## Crystals that contain copper: band gap and effective electron mass

Values of band gap and effective electron mass were computed with PBE+U in SIESTA 5.4.2 for 6 crystals that contain copper. They are listed below. Before the calculations, the structures were relaxed using r2SCAN. The column of mean atomic mass is derived from the formula of each crystal rather than calculated.

```
crystal    structure  band gap (eV)  mean atomic mass (u)  electron mass (mₑ)
GaInCu2O4       P2/m            0.7                    47               0.411
AlInCu2O4       P2/m            1.2                    42               0.503
ScInCu2O4       P2/m            1.5                    44               0.577
BaCu2O2     I4_1/amd            1.8                    59               0.371
BaCaCu4O4      I-4m2            1.8                    50               0.661
CaCu2O2     I4_1/amd            2.0                    40               0.465
```

The largest effective electron mass in the table is that of BaCaCu4O4, 0.661 mₑ, and the smallest is that of BaCu2O2, 0.371 mₑ. The values show no clear connection between effective electron mass and mean atomic mass.